# Calculated lattice parameter c and volume per atom of crystals with the wurtzite structure

Calculations with rSCAN in GPAW 26.7.0 give the lattice parameter c and volume per atom of 9 crystals with the wurtzite structure, collected in the table.

```
crystal  c (Å)  volume per atom (Å³)
SiGe     6.465                 21.40
HgS      6.859                 26.27
AlP      6.347                 20.50
AlAs     6.590                 22.89
GeSn     7.115                 28.68
InAs     7.073                 28.35
AlSb     7.174                 29.40
LiF      4.771                  9.94
AlN      4.979                 10.41
```

With 29.40 Å³, AlSb shows the largest volume per atom. LiF shows the smallest, with 9.94 Å³. Ranked by lattice parameter c, the crystals fall in the same sequence as ranked by volume per atom. Along the series AlN 10.41 Å³, AlP 20.50 Å³, AlAs 22.89 Å³, AlSb 29.40 Å³, where one element moves down its group, the volume per atom rises at each step.